## Electron affinity, ionisation energy and band gap in films that contain oxygen

The table below lists the electron affinity, ionisation energy and band gap of 7 films that contain oxygen, all calculated with N12-SX in VASP 6.6.1. The crystal structures used here had been relaxed beforehand with a different method, HSE06.

| crystal | crystal structure | film | electron affinity (eV) | ionisation energy (eV) | band gap (eV) |
|---|---|---|---|---|---|
| RbReO4(001) | I4_1/a | 13.0 Å | 2.70 | 8.71 | 6.015 |
| AlCuO2(10-10) | P6_3/mmc | 7.4 Å | 2.35 | 5.14 | 2.799 |
| MgVO3(110) | Cmcm | 14.0 Å | 2.14 | 5.45 | 3.313 |
| LaZnPO(100) | P4/nmm | 8.0 Å | 1.97 | 4.07 | 2.100 |
| Sc6TeO12(11-20) | R-3 | 9.2 Å | 1.52 | 6.17 | 4.659 |
| Mg4VO5(001) | I4/m | 8.5 Å | 1.21 | 2.52 | 1.312 |
| LaTaO4(110) | Cmc2_1 | 11.4 Å | 1.07 | 6.61 | 5.546 |

The band gap ranges from 1.312 eV for Mg4VO5(001) up to 6.015 eV for RbReO4(001). Here the band gap and the ionisation energy put the crystals in precisely the same order.